### Sheets that contain iron compared by mean nearest-neighbour distance and net spin moment per atom

Here we look at 9 sheets that contain iron. For each one, the mean nearest-neighbour distance and net spin moment per atom were computed with rev-vdW-DF2, using VASP, and the results are collected in the table.

| crystal | form | mean nearest-neighbour distance (Å) | net moment per atom (μB) |
|---|---|---|---|
| FeI2 | 2 layers | 2.8033 | 1.3 |
| FeCuI4 | single layer | 2.7286 | 0.8 |
| FeBr2 | 3 layers | 2.6021 | 1.3 |
| CdFeCl4 | single layer | 2.5064 | 0.7 |
| VFe2Se4 | single layer | 2.4567 | 0.9 |
| MnFeSe2 | 2 layers | 2.3557 | 0.6 |
| Fe2NiSe3 | single layer | 2.2878 | 0.0 |
| MnFeP2S6 | 2 layers | 2.1409 | 0.8 |
| FeCoP2S6 | single layer | 2.1106 | 0.5 |

If we take only the crystals that contain selenium, there are 3 of them, and their mean net spin moment per atom is 0.5 μB. The remaining ones come to 0.9 μB. A crystal with a larger net spin moment per atom will, more often than not, also have a larger mean nearest-neighbour distance. Not every pair follows this rule. MnFeP2S6 has a larger net spin moment per atom than MnFeSe2 (0.8 μB against 0.6 μB), yet its mean nearest-neighbour distance is smaller: 2.1409 Å against 2.3557 Å.